Crystals of three elements: mean nearest-neighbour distance and density

None of the values below were measured. The mean nearest-neighbour distance and density of these 10 crystals of three elements were calculated with MACE-MPA-0 in MACE 0.3.16. The mean atomic mass is not a result of the calculations. It follows directly from the chemical formula.

```
crystal	mean atomic mass (u)	mean nearest-neighbour distance (Å)	density (g/cm³)
Cu4GeP10 (R3m)	42.4	2.2356	4.1
Na3TlTe3 (Pm-3m)	93.7	3.1741	4.3
FeMoB8 (C2/m)	23.8	1.8151	5.0
NiRuSi4 (C2/m)	45.4	2.3540	5.3
Al6CoNi5 (P2/m)	42.9	2.4853	6.0
MnCdSe2 (R-3m)	81.3	2.7790	6.1
GeSnO4 (Imm2)	42.6	1.9514	6.3
Nb3AsP2 (Cm)	69.3	2.5323	7.1
CoRhAs (P-62m)	78.9	2.4241	9.4
TmAgGe (P-62m)	116.5	2.7953	9.5
```

By and large, the higher the mean atomic mass, the larger the mean nearest-neighbour distance. NiRuSi4 and Al6CoNi5 go against this tendency. NiRuSi4 has the higher mean atomic mass (45.4 u against 42.9 u), yet its mean nearest-neighbour distance is smaller than that of Al6CoNi5: 2.3540 Å compared with 2.4853 Å. Na3TlTe3 tops the list for mean nearest-neighbour distance with 3.1741 Å, while FeMoB8 comes last with 1.8151 Å.